### Crystals that contain aluminium: calculated volume per atom and density

We calculate the volume per atom and density of 7 crystals that contain aluminium with PBEsol in VASP 6.6.1, and the table below gives the results. We add the mean atomic mass from the formula. It is not a result of the calculations.

| crystal | structure | volume per atom (Å³) | mean atomic mass (u) | density (g/cm³) |
|---|---|---|---|---|
| Lu2AlFeO6 | I4/m | 10.236 | 52.9 | 8.58 |
| AlBiO3 | I4/mcm | 10.674 | 56.8 | 8.83 |
| Ti3Al2W3C4 | P-3m1 | 12.100 | 66.4 | 9.12 |
| AlCu4 | R-3m | 12.112 | 56.2 | 7.71 |
| Al6Ni3PtRh2 | Pmm2 | 12.709 | 61.6 | 8.04 |
| VAlSe4 | I-4 | 25.170 | 65.6 | 4.33 |
| AlGa2In3As6 | P1 | 25.339 | 80.0 | 5.24 |

Lu2AlFeO6 gives the smallest volume per atom we find in this table, 10.236 Å³, while AlGa2In3As6 gives the largest volume per atom, 25.339 Å³. In most cases, a larger volume per atom goes with a lower density. The tendency does not hold for Ti3Al2W3C4 and Lu2AlFeO6. Although Ti3Al2W3C4 has the larger volume per atom of the two, 12.100 Å³ against 10.236 Å³, its density of 9.12 g/cm³ is higher than the 8.58 g/cm³ of Lu2AlFeO6. Density divides mean atomic mass by volume per atom, and Ti3Al2W3C4 wins on mass: 66.4 u against 52.9 u for Lu2AlFeO6. That is why it is denser despite its larger volume per atom.